# Boron-doped crystals: computed maximum gap near the Fermi level and distance to the site's neighbours

The calculations covered 14 boron-doped crystals. They were done in VASP 6.6.1 with PBE. The table records the maximum gap near the Fermi level and distance to the site's neighbours for each.

| crystal | crystal structure | defect | max. gap near the Fermi level (eV) | mean distance to neighbours (Å) |
|---|---|---|---|---|
| Si2N2O | Cmc2_1 | B-doped, cell of 30 atoms | 4.81 | 1.563 |
| C | diamond | B-doped, cell of 54 atoms | 3.88 | 1.589 |
| SiC2N4 | Pn-3m | B-doped, cell of 28 atoms | 3.88 | 1.309 |
| Al2GaN3 | P3m1 | B-doped, cell of 48 atoms | 2.95 | 1.681 |
| ZnSiO3 | R32 | B-doped, cell of 40 atoms | 2.82 | 2.108 |
| Ge2SiN4 | I-42d | B-doped, cell of 28 atoms | 2.20 | 1.601 |
| Ge3N4 | P6_3/m | B-doped, cell of 28 atoms | 1.99 | 1.623 |
| SiC | wurtzite | B-doped, cell of 36 atoms | 1.99 | 1.947 |
| ZnGeO3 | R-3 | B-doped, cell of 40 atoms | 1.91 | 1.416 |
| BeBr2 | P3_121 | B-doped, cell of 27 atoms | 1.84 | 2.308 |
| Si3GeC4 | P3m1 | B-doped, cell of 32 atoms | 1.75 | 1.966 |
| Si | diamond | B-doped, cell of 54 atoms | 0.57 | 2.097 |
| Zn4Te2SeS | P3m1 | B-doped, cell of 32 atoms | 0.50 | 2.265 |
| ZnCdTe2 | R3m | B-doped, cell of 28 atoms | 0.40 | 2.391 |

The maximum gap near the Fermi level was largest for B-doped Si2N2O (4.81 eV) and smallest for B-doped ZnCdTe2 (0.40 eV). A larger distance to the site's neighbours generally went with a smaller maximum gap near the Fermi level. This was a tendency, not a strict rule. Compare B-doped Al2GaN3 with B-doped ZnGeO3. The distance to the site's neighbours of B-doped Al2GaN3 was 1.681 Å, that of B-doped ZnGeO3 was 1.416 Å. The maximum gap near the Fermi level came to 2.95 eV and 1.91 eV. So the maximum gap near the Fermi level of B-doped Al2GaN3 was larger, against the tendency. B-doped ZnSiO3 and B-doped Ge3N4 also broke the trend. The distance to the site's neighbours of B-doped ZnSiO3 was 2.108 Å, and that of B-doped Ge3N4 was 1.623 Å. So B-doped ZnSiO3 had the larger distance to the site's neighbours. Even so, its maximum gap near the Fermi level of 2.82 eV was larger than the 1.99 eV of B-doped Ge3N4.